## Cohesive energies of crystals that contain lithium

Using the unnamed code, I obtained the cohesive energies of 14 crystals that contain lithium at the AFQMC level. These calculated values are listed in the table. I took the crystal structures from earlier relaxations performed with r2SCAN. The mean atomic mass follows from the formula and does not depend on the calculations.

```
crystal            cohesive energy (eV/atom)  mean atomic mass (u)
LiAlTe2 (P3m1)                           3.2                    72
LiBS2 (I-42d)                            4.4                    20
Li3Al2GaO6 (Cm)                          5.1                    20
Li9SbAs2 (Immm)                          2.7                    28
LiCSN (R3m)                              4.7                    16
Li3Sb (I4/mmm)                           2.7                    36
LiAlO2 (R-3m)                            5.7                    16
LiAlO2 (R3m)                             5.4                    16
Li3As (Fm-3m)                            2.8                    24
LiAlO2 (P4_12_12)                        5.7                    16
LiGaO2 (R3m)                             4.6                    27
LiAlS2 (I-42d)                           4.3                    25
LiAlO2 (I-42d)                           5.7                    16
LiInTe2 (P3m1)                           2.9                    94
```

I find a mean cohesive energy of 5.4 eV/atom for the 6 crystals that contain oxygen, and of 3.5 eV/atom for the rest. The cohesive energy and the mean atomic mass broadly run against each other in this table. A higher cohesive energy usually comes with a lower mean atomic mass. This does not hold for LiInTe2 and Li9SbAs2. Although LiInTe2 has the higher cohesive energy (2.9 eV/atom against 2.7 eV/atom), its mean atomic mass (94 u) is higher than that of Li9SbAs2 (28 u).